Transverse speed of sound, Young's modulus, volume per atom and bulk modulus of crystals that contain germanium

Each of the 14 crystals that contain germanium in this table has its transverse speed of sound, Young's modulus, volume per atom and bulk modulus given, calculated with HSE06 in the unnamed code.

```
crystal      structure  transverse speed of sound (km/s)  Young's modulus (GPa)  volume per atom (Å³)  bulk modulus (GPa)
NbGe2           I4/mmm                               4.0                 310.14                 16.07               159.0
VMoGe4            Cmme                               4.0                 317.97                 14.56               171.7
SiGe4SnN8           Pm                               3.9                 203.71                 12.58               166.6
Zr4Si3Ge5           Cm                               3.8                 223.12                 17.48               125.7
Zr3TiNi4Ge4      P-43m                               3.5                 228.28                 16.16               154.1
TiMnIrGe         F-43m                               3.5                 348.03                 13.22               243.7
ZrMnIrGe         F-43m                               3.0                 272.47                 14.79               213.9
FeCoRuGe         F-43m                               3.0                 229.17                 12.62               210.4
HfMnIrGe         F-43m                               2.8                 280.49                 14.63               220.8
MnCd2Re5Ge4       Cmmm                               2.7                 217.47                 17.90               167.1
TaGe         rock salt                               2.5                 196.46                 17.75               168.6
PtGe2             Pnnm                               2.5                 166.91                 17.52               134.4
SrCuAgGe2        I-4m2                               2.4                  99.52                 20.30                69.3
SrCuAuGe2        I-4m2                               2.3                 105.78                 20.13                77.1
```

- The Young's modulus ranges from 99.52 GPa for SrCuAgGe2 up to 348.03 GPa for TiMnIrGe.
- Crystals with a higher Young's modulus mostly have a higher bulk modulus too.
- Zr3TiNi4Ge4 and TaGe go against this. Zr3TiNi4Ge4 has the higher Young's modulus, 228.28 GPa to 196.46 GPa, while its bulk modulus of 154.1 GPa is lower than the 168.6 GPa of TaGe.
- The same thing happens with NbGe2 and FeCoRuGe. The Young's modulus of NbGe2 is higher (310.14 GPa against 229.17 GPa), but its bulk modulus, 159.0 GPa, is lower than that of FeCoRuGe, which is 210.4 GPa.
- Split the table: 3 crystals contain iridium. Their mean Young's modulus is 300.33 GPa, against 208.96 GPa for the rest.
- TiMnIrGe 348.03 GPa, ZrMnIrGe 272.47 GPa, HfMnIrGe 280.49 GPa. Going down the group, the Young's modulus does not move in one direction throughout.